Calculations with r2SCAN+rVV10 in the unnamed plane-wave code gave the Fermi velocity and Drude plasma energy of the 9 elemental crystals listed here.

| crystal | structure | mean Fermi velocity (×10⁵ m/s) | Drude plasma energy (eV) |
|---|---|---|---|
| Pd | P6_3/mmc | 2.44 | 5.9 |
| Cu | fcc | 11.39 | 9.3 |
| Rh | hcp | 4.25 | 8.5 |
| Cu | R-3m | 10.56 | 8.9 |
| Pd | R-3m | 2.41 | 6.2 |
| Pd | fcc | 2.94 | 7.4 |
| Rh | P6_3/mmc | 4.36 | 8.3 |
| Rh | fcc | 6.44 | 10.4 |
| Rh | bcc | 4.58 | 8.9 |

- Crystals with a higher Fermi velocity mostly had a higher Drude plasma energy as well.
- One exception was Pd (P6_3/mmc): its Fermi velocity was higher than that of Pd (R-3m) (2.44 ×10⁵ m/s against 2.41 ×10⁵ m/s), yet its Drude plasma energy was lower (5.9 eV against 6.2 eV).
- Averaged over the 3 crystals that contain palladium, the Drude plasma energy was 6.5 eV. For the remaining crystals the mean was 9.1 eV.